## Calculated formation energy and volume per atom for crystals of space group P4/mmm

Each row is one of 16 crystals of space group P4/mmm. The columns hold the formation energy and volume per atom. We calculated them in VASP with PBEsol.

```json
[
  {"crystal": "Sr6SeCN2", "formation energy (eV/atom)": -0.40, "volume per atom (Å³)": 24.83},
  {"crystal": "Cs2InHgBr6", "formation energy (eV/atom)": -1.27, "volume per atom (Å³)": 34.85},
  {"crystal": "La2CrSnO6", "formation energy (eV/atom)": -2.49, "volume per atom (Å³)": 12.67},
  {"crystal": "Ta5Nb2Ru7", "formation energy (eV/atom)": -0.27, "volume per atom (Å³)": 15.56},
  {"crystal": "La2TiCoS6", "formation energy (eV/atom)": -1.43, "volume per atom (Å³)": 18.82},
  {"crystal": "TiTa2Co9", "formation energy (eV/atom)": -0.28, "volume per atom (Å³)": 11.34},
  {"crystal": "Zr3HfS8", "formation energy (eV/atom)": -1.33, "volume per atom (Å³)": 19.64},
  {"crystal": "Tl2GeSnCl6", "formation energy (eV/atom)": -0.90, "volume per atom (Å³)": 29.86},
  {"crystal": "TiCo2RuSi8", "formation energy (eV/atom)": -0.44, "volume per atom (Å³)": 13.88},
  {"crystal": "RbCu4Te3", "formation energy (eV/atom)": -0.23, "volume per atom (Å³)": 23.00},
  {"crystal": "Au4BN2Cl", "formation energy (eV/atom)": 0.53, "volume per atom (Å³)": 15.43},
  {"crystal": "Sr5AlAg4", "formation energy (eV/atom)": -0.19, "volume per atom (Å³)": 28.63},
  {"crystal": "InTlSb2", "formation energy (eV/atom)": 0.06, "volume per atom (Å³)": 27.73},
  {"crystal": "Co4Ni5Mo3", "formation energy (eV/atom)": 0.00, "volume per atom (Å³)": 11.33},
  {"crystal": "La2In8Co", "formation energy (eV/atom)": -0.40, "volume per atom (Å³)": 23.92},
  {"crystal": "VInPb2O6", "formation energy (eV/atom)": -1.59, "volume per atom (Å³)": 12.91}
]
```

In this table, the formation energy and the volume per atom show no clear relation. Among the crystals that contain titanium, 3 in all, the mean volume per atom is 14.68 Å³. Among the others it is 21.57 Å³. Of all crystals here, Cs2InHgBr6 has the largest volume per atom: 34.85 Å³. Co4Ni5Mo3 has the smallest volume per atom: 11.33 Å³.

One caution: whether all of these crystals can actually be made is not something these calculations show. Some exist only on paper.